Below are calculated volume per atom and density for 11 crystals of two elements. The method throughout is PBE, and the code is VASP. Unlike the other columns, the mean atomic mass is simply worked out from the formula.

```
crystal	volume per atom (Å³)	density (g/cm³)	mean atomic mass (u)
GaIr4 (I-43m)	17.40	16.01	168
MoSb (P2_13)	18.85	9.59	109
LaAu (rock salt)	30.55	9.13	168
LuH3 (Cu3Au type)	8.40	8.80	44
Pb2Cl3 (R-3c)	28.69	6.03	104
YZr2 (cubic Laves)	26.57	5.65	90
LaSc (CsCl type)	30.51	5.00	92
Nb2Cl3 (R-3c)	20.58	4.71	58
K3Pb (Fm-3m)	46.37	2.90	81
CaCo (zinc blende)	32.19	2.55	50
NaC4 (Pmmm)	9.79	2.41	14
```

No crystal in the table has a density above that of GaIr4 (16.01 g/cm³) or below that of NaC4 (2.41 g/cm³). Crystals with a higher mean atomic mass tend to have a higher density as well, though this is a tendency and not a strict rule. Take LaSc (mean atomic mass 92 u, density 5.00 g/cm³) and LuH3 (mean atomic mass 44 u, density 8.80 g/cm³). The first has the higher mean atomic mass, but its density is lower, which goes against the trend. The lower density of LaSc compared with LuH3, despite its heavier atoms, comes from the room they take up: 30.51 Å³ per atom against 8.40 Å³. Density is the mean atomic mass divided by the volume per atom, so nothing else is needed to explain it.